Data set of crystals that contain zinc: density and elastic constant C13

This table lists the density and elastic constant C13 of 12 crystals that contain zinc. All values were calculated with Stillinger-Weber in LAMMPS.

<table>
<tr><th>crystal</th><th>density (g/cm³)</th><th>C13 (GPa)</th></tr>
<tr><td>ZnCd7Te8 (P3m1)</td><td>5.86</td><td>28</td></tr>
<tr><td>ZnCd2HgTe4 (P3m1)</td><td>6.42</td><td>30</td></tr>
<tr><td>Zn3CdTe4 (P3m1)</td><td>5.73</td><td>33</td></tr>
<tr><td>Zn3Cd3Te5Se (P3m1)</td><td>5.77</td><td>33</td></tr>
<tr><td>ZnHg7Te5Se3 (R3m)</td><td>7.89</td><td>33</td></tr>
<tr><td>Zn2Hg6Te6SeS (R3m)</td><td>7.56</td><td>36</td></tr>
<tr><td>Zn6Te5Se (P-4m2)</td><td>5.60</td><td>46</td></tr>
<tr><td>ZnCd2HgS4 (P-4m2)</td><td>5.46</td><td>49</td></tr>
<tr><td>Zn4Te2SeS (P3m1)</td><td>5.23</td><td>54</td></tr>
<tr><td>Zn5HgSe2S4 (P3m1)</td><td>5.20</td><td>60</td></tr>
<tr><td>Zn5Te2SeS2 (R3m)</td><td>5.03</td><td>61</td></tr>
<tr><td>Zn8TeSe3S4 (P3m1)</td><td>4.75</td><td>61</td></tr>
</table>

As a rule, the elastic constant C13 is lower where the density is higher. This is a tendency, not a strict law. Compare ZnHg7Te5Se3 with ZnCd7Te8. Although ZnHg7Te5Se3 has the higher density (7.89 g/cm³, against 5.86 g/cm³), its elastic constant C13 of 33 GPa is higher than the 28 GPa of ZnCd7Te8.